## A table of films with (010) faces that contain arsenic and their ionisation energy, mean nearest-neighbour distance and minimum direct gap

The table below lists the ionisation energy, mean nearest-neighbour distance and minimum direct gap of 8 films with (010) faces that contain arsenic. All values were calculated with PBEsol in VASP.

| crystal | crystal structure | film | ionisation energy (eV) | mean nearest-neighbour distance (Å) | minimum direct gap (eV) |
|---|---|---|---|---|---|
| Al4SbAs2P(010) | Cm | 4.1 Å | 5.59 | 2.390 | 1.95 |
| Al2In3As4N(010) | R3m | 6.0 Å | 5.03 | 2.386 | 0.44 |
| AlGa2As2P(010) | Cm | 7.9 Å | 5.24 | 2.372 | 1.26 |
| Al3AsP2(010) | Imm2 | 17.6 Å | 5.49 | 2.368 | 1.47 |
| Al2GaAsP2(010) | Imm2 | 3.9 Å | 5.63 | 2.316 | 1.92 |
| ZnAsS(010) | Pnma | 7.4 Å | 4.64 | 2.313 | 0.30 |
| Al2BAs3(010) | – | 11 Å, As at the surface | 4.62 | 2.224 | 0.73 |
| Ga2AsN(010) | Cm | 10.7 Å | 5.32 | 2.047 | 1.36 |

As a general tendency, the minimum direct gap is larger where the ionisation energy is higher. The trend is not followed by Al2In3As4N(010) and Al2BAs3(010). The ionisation energy of Al2In3As4N(010) is higher (5.03 eV, against 4.62 eV for Al2BAs3(010)), while the minimum direct gap of Al2In3As4N(010), at 0.44 eV, is smaller than the 0.73 eV of Al2BAs3(010).